Calculated band gap, shear modulus and volume per atom of crystals that contain copper

The table below lists the band gap, shear modulus and volume per atom of 8 crystals that contain copper, all calculated with HSEsol in the unnamed code.

| crystal | band gap (eV) | shear modulus (GPa) | volume per atom (Å³) |
|---|---|---|---|
| CuPd2Sn (P4/mmm) | 0.00 | 56.11 | 14.9 |
| MgScCu2 (Heusler) | 0.00 | 38.65 | 15.9 |
| InCuSn (half-Heusler) | 0.00 | 27.27 | 20.9 |
| Ga2Cu2Se3S (C2) | 1.59 | 34.47 | 20.6 |
| ZnGa2CdCu2S6 (P1) | 1.69 | 33.03 | 19.4 |
| GaCuSeS (Cc) | 1.78 | 36.13 | 19.8 |
| ZnGaCuS3 (Cm) | 1.82 | 37.18 | 18.7 |
| Ga2Cu2SeS3 (C2) | 1.99 | 37.73 | 19.0 |

As a general trend, a crystal with a larger volume per atom tends to have a lower shear modulus. Compare Ga2Cu2Se3S with ZnGa2CdCu2S6. The volume per atom is 20.6 Å³ for Ga2Cu2Se3S and 19.4 Å³ for ZnGa2CdCu2S6, so Ga2Cu2Se3S has the larger volume per atom, but its shear modulus is higher: 34.47 GPa against 33.03 GPa. Of the crystals listed, CuPd2Sn has the highest shear modulus (56.11 GPa) and InCuSn the lowest (27.27 GPa).